**Ionisation energy and minimum direct gap of sheets that contain oxygen**

The table below lists the ionisation energy and minimum direct gap of 8 sheets that contain oxygen, all calculated with r2SCAN in VASP. The crystal structures used here had been relaxed beforehand with rev-vdW-DF2.

```
crystal          form  ionisation energy (eV)  minimum direct gap (eV)
PbO      single layer                     4.8                    3.118
SnPbO2       4 layers                     4.9                    1.962
HfSnO3       2 layers                     5.3                    3.784
SnO          2 layers                     5.5                    2.740
LiH2NO3      2 layers                     6.0                    2.920
PbSeO3       2 layers                     6.1                    3.702
Pb3SO6   single layer                     6.2                    3.254
MoO3     single layer                     8.9                    2.892
```

The highest ionisation energy in the table belongs to MoO3 (8.9 eV), and the lowest to PbO (4.8 eV). We could not find any clear connection between the ionisation energy and the minimum direct gap in these crystals. Although the ionisation energy of LiH2NO3 (6.0 eV) is almost equal to that of PbSeO3 (6.1 eV), the two crystals differ markedly in minimum direct gap: 2.920 eV against 3.702 eV.